## Crystals that contain oxygen, calculated elastic constant C33, maximum zone-centre phonon frequency without LO shift and elastic constant C13

We calculated elastic constant C33, maximum zone-centre phonon frequency without LO shift and elastic constant C13 for 15 crystals that contain oxygen with MACE-MPA-0. MACE was used for all runs. The results are listed below.

```
crystal       structure  C33 (GPa)  max. phonon at Γ, no LO shift (cm⁻¹)  C13 (GPa)
SrLi2MgAsPO8         P3      148.8                                1013.2      50.09
CdSnO3              R32      186.4                                 600.5      90.05
Ti2GePbO6        P4/mmm      269.8                                 693.5     111.33
Sr2TiIrO6        P4/mmm      278.0                                 722.4     116.54
HfNbO4            P-4m2      287.2                                 603.0      90.14
LuNbO4         I4_1/amd      223.3                                 884.4      81.06
La2YGaO6            R-3      202.0                                 622.7      63.74
Mg3CdO4            P3m1      159.7                                 579.4      74.14
NbAlO4            P-4m2      265.1                                 690.4      78.20
ZrZnB2O6            R-3      162.4                                1164.6      80.52
YInO3               R3c      186.8                                 567.3      97.38
LiAsO3             R-3c       41.1                                 804.7       3.79
MgHfZnSiO6           R3      218.3                                 679.4      66.89
La2BeSnO6           R-3      282.4                                 635.6      94.16
Sr2WO4           I4/mmm      171.4                                 575.0      76.89
```

No clear link between the elastic constant C13 and the maximum zone-centre phonon frequency without LO shift is seen here. ZrZnB2O6 and YInO3 mark the two ends of the maximum zone-centre phonon frequency without LO shift range. The value is 1164.6 cm⁻¹ for ZrZnB2O6 and 567.3 cm⁻¹ for YInO3. LuNbO4 and ZrZnB2O6 have nearly the same elastic constant C13, 81.06 GPa and 80.52 GPa. Their maximum zone-centre phonon frequencies without LO shift differ clearly: 884.4 cm⁻¹ against 1164.6 cm⁻¹.